The table below lists the surface energy, band gap and electron affinity of 9 films that contain sulfur, all calculated with r2SCAN in GPAW.

\begin{tabular}{lrrrrr}
\hline
crystal & crystal structure & film & surface energy (J/m²) & band gap (eV) & electron affinity (eV) \\
\hline
HgS(110) & zinc blende & 12.5 Å & 0.242 & 0.8 & 5.0 \\
ZrSO(100) & P4/nmm & 9.0 Å & 0.986 & 1.9 & 4.2 \\
Cd2SeS(100) & Pmn2\_1 & 4.3 Å & 0.346 & 2.4 & 3.7 \\
Zn3TeSeS(100) & Imm2 & 8.1 Å & 0.361 & 2.0 & 3.5 \\
TlS(101) & I4/mcm & 5.1 Å & 0.234 & 1.7 & 3.5 \\
KSbS2(001) & C2/c & 8.8 Å & 0.168 & 1.6 & 3.2 \\
Cs2S3(100) & Cmc2\_1 & 11.4 Å & 0.199 & 1.8 & 2.5 \\
SrS(001) & rock salt & 9.0 Å & 0.459 & 3.1 & 1.7 \\
Sr2SeS(110) & P4/mmm & 6.2 Å & 0.414 & 3.1 & 1.7 \\
\hline
\end{tabular}

A useful split is between the 3 crystals that contain selenium and the others. The mean band gap is 2.5 eV for the former and 1.8 eV for the latter. Crystals with a higher surface energy mostly show a larger band gap too, even if a few do not follow this pattern.

One exception is HgS(110): its surface energy of 0.242 J/m² is higher than that of Cs2S3(100) (0.199 J/m²), but its band gap, 0.8 eV, is smaller than the 1.8 eV of Cs2S3(100). Another case is ZrSO(100) compared with Cd2SeS(100). Although ZrSO(100) has a higher surface energy (0.986 J/m² versus 0.346 J/m²), its band gap (1.9 eV) is smaller than that of Cd2SeS(100) (2.4 eV).